The values of net spin moments per atom in this table are calculated, not measured. They come from LAK runs in VASP for 18 crystals that contain silver. The geometries used here come from an earlier relaxation with PBE. The mean atomic mass is not a calculated result. It follows from the formula.

```
crystal,structure,mean atomic mass (u),net moment per atom (μB)
V3MnAg2O8,R3m,39.4,0.57
CoAgO2,P4/mmm,49.7,0.80
Al2Co2Ag,I4/mmm,55.9,0.59
NiAg2O2,R-3m,61.3,0.18
TmAg2B2C,I4/mmm,69.7,0.25
Ni3Ag,Fm-3m,71.0,0.48
CoCu2Ag,Pmmm,73.5,0.49
Fe2Ni3Ag3,P4mm,76.4,1.09
Fe2Co3Ag3,P4mm,76.5,1.43
GdAgS2,R3m,82.3,1.75
CoAg,P-3m1,83.4,0.97
CoAg,R-3m,83.4,0.91
CoAgRu2,Pmmm,92.2,1.39
VAg3,Cu3Au type,93.6,0.96
Fe2Ag3Pd3,P4mm,94.3,0.96
Ag2Ru,antifluorite,105.6,0.70
CoAg2Au,Pmm2,117.9,0.47
CoAgW2,Pmmm,133.6,0.41
```

The net spin moment per atom is largest for GdAgS2, with 1.75 μB. It is smallest for NiAg2O2, with 0.18 μB. Knowing the net spin moment per atom of a crystal in this table says little about its mean atomic mass. The mean net spin moment per atom is 1.16 μB for the 3 crystals that contain iron. It is 0.73 μB for the remaining ones.